## Calculated distance to the site's neighbours, change in volume per atom and density of states near the Fermi level of point defects in crystals that contain niobium

The table below lists the distance to the site's neighbours, change in volume per atom and density of states near the Fermi level of 12 point defects in crystals that contain niobium, all calculated with PBEsol in the unnamed plane-wave code.

| crystal | crystal structure | defect | mean distance to neighbours (Å) | change in volume (%) | DOS within 0.4 eV of the Fermi level (states/eV per atom) |
|---|---|---|---|---|---|
| Nb | bcc | 12.5% As | 2.8065 | −2.708 | 0.68 |
| Ti3NbO8 | Cmmm | V-doped, cell of 24 atoms | 1.9743 | −0.543 | 0.36 |
| NbO | Pm-3m | 4.17% W | 2.0671 | −0.307 | 0.44 |
| NbIr | P4/mmm | Ti-doped, cell of 32 atoms | 2.7938 | −0.304 | 0.85 |
| NbAu2 | P6/mmm | 3.12% Pt | 2.8289 | −0.291 | 0.39 |
| Nb3Au2 | I4/mmm | Ag-doped, cell of 25 atoms | 3.0103 | −0.065 | 0.65 |
| TiNbSi4 | F222 | 4.17% Zn | 2.8254 | 0.460 | 0.28 |
| Ta2NbC3 | Immm | B-doped, cell of 30 atoms | 2.2447 | 0.538 | 0.33 |
| NbAlRu2 | Heusler | Cd-doped, cell of 32 atoms | 2.7261 | 1.004 | 0.27 |
| ZrHf2NbN4 | Cmmm | F-doped, cell of 32 atoms | 2.4142 | 1.129 | 0.35 |
| Nb2Si3C5 | P3m1 | 8.33% Sb | 2.0926 | 1.957 | 0.35 |
| Nb4C3 | R-3m | Si-doped, cell of 28 atoms | 2.4024 | 3.321 | 0.38 |

The distance to the site's neighbours is largest for Ag-doped Nb3Au2, at 3.0103 Å, and smallest for V-doped Ti3NbO8, at 1.9743 Å. No clear connection between the density of states near the Fermi level and the distance to the site's neighbours can be read from these values. Taking the 3 crystals that contain carbon as one group, we find a mean distance to the site's neighbours of 2.2466 Å, and for all other crystals 2.6052 Å.